The table lists the volume per atom and effective electron mass of 7 crystals that contain gallium. All values were calculated with LDA in GPAW.

```
crystal     structure  volume per atom (Å³)  electron mass (mₑ)
GaWBiO6          P312                 12.35                0.64
Sc5GaN6         P-6m2                 12.43                0.48
GaP              R-3m                 20.08                0.26
YGaN2           P-4m2                 14.25                0.23
MgZnGaAgS4        I-4                 20.29                0.18
ZnGa2Se4          I-4                 22.72                0.12
Ga4SbAsP2         I-4                 22.32                0.07
```

Crystals with a larger volume per atom tend to have a smaller effective electron mass. The trend does not hold for GaP relative to YGaN2. The volume per atom is larger for GaP (20.08 Å³) than for YGaN2 (14.25 Å³). The effective electron mass of GaP (0.26 mₑ) is nonetheless larger than that of YGaN2 (0.23 mₑ). At 22.72 Å³, the volume per atom of ZnGa2Se4 is the largest in the set. At 12.35 Å³, that of GaWBiO6 is the smallest. Volumes from LDA tend to fall a little short of measured values. As a result, the calculated densities are slightly high. These calculations leave open whether each crystal can be prepared. A number of them exist only on paper.